**Lattice parameter a, formation energy and density in crystals of space group R32 that contain tungsten, computed values**

Calculated values only: lattice parameter a, formation energy and density of 7 crystals of space group R32 that contain tungsten, obtained with Quantum ESPRESSO at the PBEsol level.

| crystal | a (Å) | formation energy (eV/atom) | density (g/cm³) |
|---|---|---|---|
| VW2N3 | 4.87 | -0.748 | 13.382 |
| TaW2N3 | 4.98 | -0.658 | 15.953 |
| Ta2WN3 | 5.03 | -1.022 | 15.605 |
| W3PN2 | 5.21 | -0.097 | 14.419 |
| Al2W3Mo3 | 6.98 | -0.160 | 12.352 |
| Ti3Al2W3 | 7.09 | -0.159 | 10.050 |
| W5Mo3 | 7.10 | 0.086 | 15.832 |

The lattice parameter a mostly follows the formation energy: the higher the one, the larger the other, with some exceptions. Not every pair fits. VW2N3 has -0.748 eV/atom for the formation energy and Ta2WN3 has -1.022 eV/atom, but the lattice parameter a of VW2N3 (4.87 Å) is smaller than that of Ta2WN3 (5.03 Å). The lattice parameter a ranges from 4.87 Å for VW2N3 to 7.10 Å for W5Mo3.